Calculated density, band gap and effective electron mass of crystals that contain cadmium

The density, band gap and effective electron mass of the 15 crystals that contain cadmium in the following table are calculated values, obtained with PBEsol+D3(BJ) as implemented in SIESTA 5.4.2. The mean atomic mass is fixed by the formula of each crystal and is therefore not a calculated quantity.

| crystal | structure | mean atomic mass (u) | density (g/cm³) | band gap (eV) | electron mass (mₑ) |
|---|---|---|---|---|---|
| MgCdH4O4 | C2/m | 20.5 | 4.053 | 2.35 | 0.35 |
| ZnCdC2O6 | R-3 | 29.8 | 4.834 | 3.41 | 0.70 |
| ZnCdS2O8 | Amm2 | 30.8 | 4.507 | 3.23 | 0.41 |
| SrCdS2O8 | Amm2 | 32.7 | 4.172 | 3.00 | 0.49 |
| CdCO3 | R-3c | 34.5 | 5.066 | 2.89 | 0.59 |
| BaCdC2O6 | R-3m | 37.0 | 4.614 | 2.66 | 0.64 |
| NaCdF3 | cubic perovskite | 38.5 | 3.908 | 2.58 | 0.46 |
| KCdF3 | cubic perovskite | 41.7 | 4.171 | 3.05 | 0.44 |
| Mg4CdTeS4 | R3m | 46.5 | 3.161 | 0.74 | 0.20 |
| ZnCdCl4 | C2/m | 53.3 | 4.053 | 3.82 | 0.34 |
| Cd3Cl4F2 | I4/mmm | 57.4 | 3.623 | 2.50 | 0.31 |
| Zn6Cd2SeS7 | Cm | 57.5 | 4.617 | 1.69 | 0.16 |
| Cd3BrCl3F2 | Fmm2 | 62.4 | 3.902 | 2.59 | 0.31 |
| Cd3Br2Cl2F2 | Fmmm | 67.3 | 4.071 | 2.27 | 0.29 |
| Cd2BrCl3 | P-6m2 | 68.5 | 3.822 | 0.84 | 0.22 |

The effective electron mass is largest for ZnCdC2O6, at 0.70 mₑ, and smallest for Zn6Cd2SeS7, at 0.16 mₑ. The mean atomic mass and the effective electron mass tend to move in opposite directions: where the mean atomic mass is higher, the effective electron mass is mostly smaller. BaCdC2O6 and MgCdH4O4 go against this: BaCdC2O6 has the higher mean atomic mass of the two (37.0 u against 20.5 u), yet its effective electron mass is larger (0.64 mₑ against 0.35 mₑ).

Calculations with PBEsol+D3(BJ) usually give band gaps that are smaller than measured.